For 15 crystals of space group Pm-3m, the bulk modulus and elastic constant C44 were calculated with LDA in SIESTA 5.4.2. The results are listed in the table below.

<table>
<tr><th>crystal</th><th>bulk modulus (GPa)</th><th>C44 (GPa)</th></tr>
<tr><td>ZrHf3N4</td><td>302</td><td>130</td></tr>
<tr><td>Sc3AlN</td><td>123</td><td>92</td></tr>
<tr><td>Mg3NiO4</td><td>190</td><td>129</td></tr>
<tr><td>ScSn3As4</td><td>81</td><td>28</td></tr>
<tr><td>Hf3AlC</td><td>169</td><td>65</td></tr>
<tr><td>HfTi3N4</td><td>305</td><td>156</td></tr>
<tr><td>Zr3HfN4</td><td>288</td><td>125</td></tr>
<tr><td>Ge</td><td>78</td><td>11</td></tr>
<tr><td>Bi</td><td>58</td><td>6</td></tr>
<tr><td>Nb4C3N</td><td>334</td><td>164</td></tr>
<tr><td>ScGe4Sn3</td><td>70</td><td>5</td></tr>
<tr><td>Hf3TaC4</td><td>295</td><td>195</td></tr>
<tr><td>Si</td><td>102</td><td>11</td></tr>
<tr><td>Ti4C3N</td><td>292</td><td>198</td></tr>
<tr><td>YIn3N4</td><td>177</td><td>121</td></tr>
</table>

There is a general tendency for the elastic constant C44 to be higher where the bulk modulus is higher. HfTi3N4 and Ti4C3N run against this tendency. Although the bulk modulus of HfTi3N4 is higher, 305 GPa as against 292 GPa, its elastic constant C44 (156 GPa) is lower than that of Ti4C3N (198 GPa). Ti4C3N has the highest elastic constant C44 in the table (198 GPa). The lowest elastic constant C44 is found for ScGe4Sn3 (5 GPa). The mean elastic constant C44 is 141 GPa for the 7 crystals that contain nitrogen and 56 GPa for all others.